Here we turn to 10 crystals that contain aluminium. Their maximum atomic spin moments, as listed in the table, come from calculations with vdW-DF-cx performed in SIESTA. The structures used here are those obtained from a preceding relaxation with PBEsol. Unlike the other columns, the mean atomic mass requires no calculation, since it is fixed by the formula.

| crystal | structure | mean atomic mass (u) | max. spin moment of an atom (μB) |
|---|---|---|---|
| La2AlFeO6 | R-3 | 45.7 | 3.3 |
| Mg2Mn3AlSe8 | R-3m | 62.3 | 3.8 |
| Ti2AlGaO6 | R3 | 28.8 | 0.9 |
| Al2FeIr | Heusler | 75.5 | 0.2 |
| Mg2Mn3AlS8 | R-3m | 35.5 | 2.1 |
| Mg2Mn3AlTe8 | R-3m | 90.1 | 3.7 |
| AlCoNiCu | P4mm | 52.0 | 1.5 |
| AlCoCuRu | P4mm | 62.6 | 0.9 |
| AlGaCo2Cu2Ru2 | P4mm | 68.0 | 0.9 |
| MnAlFe2 | Heusler | 48.4 | 2.2 |

- No crystal in the table exceeds Mg2Mn3AlSe8 in maximum atomic spin moment (3.8 μB), and none falls below Al2FeIr (0.2 μB).
- Across these crystals, maximum atomic spin moment and mean atomic mass appear to vary independently of one another.
- The series Mg2Mn3AlS8 2.1 μB, Mg2Mn3AlSe8 3.8 μB, Mg2Mn3AlTe8 3.7 μB descends one group of the periodic table, yet the maximum atomic spin moment neither rises nor falls steadily along it.
- Taken together, the 3 crystals that contain magnesium reach a mean maximum atomic spin moment of 3.2 μB. For the remaining crystals the mean is 1.4 μB.
- Similar as they are in mean atomic mass (62.3 u for Mg2Mn3AlSe8, 62.6 u for AlCoCuRu), these two crystals are far apart in maximum atomic spin moment (3.8 μB and 0.9 μB).